**Effective electron mass, density, band gap and effective hole mass across a set of crystals of space group R-3c**

Using GPAW with LDA, I calculated the effective electron mass, density, band gap and effective hole mass of 6 crystals of space group R-3c, as listed below. Measured band gaps are usually larger than those calculated with LDA.

| crystal | electron mass (mₑ) | density (g/cm³) | band gap (eV) | hole mass (mₑ) |
|---|---|---|---|---|
| Al2S3 | 0.439 | 3.0 | 2.32 | 0.681 |
| Ga2S3 | 0.078 | 4.4 | 0.56 | 0.535 |
| AlInO3 | 0.299 | 6.5 | 2.33 | 1.598 |
| CdCO3 | 0.634 | 5.3 | 2.99 | 1.506 |
| TaAgO3 | 0.450 | 9.7 | 1.62 | 1.602 |
| AlH3 | 0.316 | 1.6 | 2.34 | 1.346 |

In terms of density, TaAgO3 was at the top with 9.7 g/cm³ and AlH3 at the bottom with 1.6 g/cm³. Crystals with a higher density mostly had a larger effective hole mass as well. One exception was Ga2S3: its density was higher than that of AlH3 (4.4 g/cm³ against 1.6 g/cm³), yet its effective hole mass was smaller (0.535 mₑ against 1.346 mₑ).